# Crystals that contain copper: density of states near the Fermi level and maximum atomic spin moment

Using FLEUR with PBEsol, we computed the density of states near the Fermi level and maximum atomic spin moment of 9 crystals that contain copper. The table summarizes the results. Prior to these calculations, each structure was relaxed using r2SCAN. Unlike the other columns, the mean atomic mass follows directly from the formula.

| crystal | structure | DOS within 0.2 eV of the Fermi level (states/eV per atom) | mean atomic mass (u) | max. spin moment of an atom (μB) |
|---|---|---|---|---|
| CoCuRhIr | P3m1 | 1.0 | 104 | 1.891 |
| CoNiCuIr | P3m1 | 1.1 | 93 | 1.834 |
| SrMnCuAs2 | I-4m2 | 0.3 | 71 | 3.469 |
| TiCuMo | half-Heusler | 1.4 | 69 | 0.925 |
| CoCu3 | P6_3/mmc | 1.2 | 62 | 1.425 |
| VCu8 | I4/mmm | 0.7 | 62 | 1.769 |
| TiCu3 | Cu3Au type | 1.5 | 60 | 0.511 |
| Ti3Cu4 | I4/mmm | 0.5 | 57 | 0.257 |
| ZnCuO2 | I4_1/amd | 0.7 | 40 | 0.000 |

Crystals with a higher mean atomic mass tend to have a larger maximum atomic spin moment as well. Despite a mean atomic mass of 69 u, higher than the 62 u of VCu8, TiCuMo has a maximum atomic spin moment of 0.925 μB, which is smaller than the 1.769 μB of VCu8. The largest maximum atomic spin moment in the table belongs to SrMnCuAs2 (3.469 μB), the smallest to ZnCuO2 (0.000 μB).